**Computed band gap and maximum atomic spin moment for crystals of space group Pm**

This brief records the band gap and maximum atomic spin moment calculated for 12 crystals of space group Pm. All values came from HSE06 calculations run in the unnamed plane-wave code. The calculations used structures relaxed beforehand with PBEsol.

```
crystal	band gap (eV)	max. spin moment of an atom (μB)
GdY3Al4O12	7.3	6.9
GdY3Sc4O12	6.3	6.9
GdLu4Y3O12	6.1	6.9
GdY3Ga4O12	5.8	6.9
Mg3CoO4	3.3	2.5
Hf2TiMoO8	1.9	1.1
Zr3Nb2Cr3N8	0.0	2.4
Hf3Nb2Cr3N8	0.0	2.3
Nb2VWO8	0.0	1.5
Co3NiCu4	0.0	2.0
Ti2VWO8	0.0	1.4
Ba2VBiO6	0.0	0.5
```

Where the maximum atomic spin moment was larger, the band gap was usually larger too. An exception appeared between Zr3Nb2Cr3N8 and Hf2TiMoO8. The maximum atomic spin moment was 2.4 μB for Zr3Nb2Cr3N8 and 1.1 μB for Hf2TiMoO8, but the band gap was 0.0 eV and 1.9 eV, so the band gap of Zr3Nb2Cr3N8 was smaller. For the 4 entries that contain gadolinium, the mean maximum atomic spin moment came to 6.9 μB. For the others it came to 1.7 μB.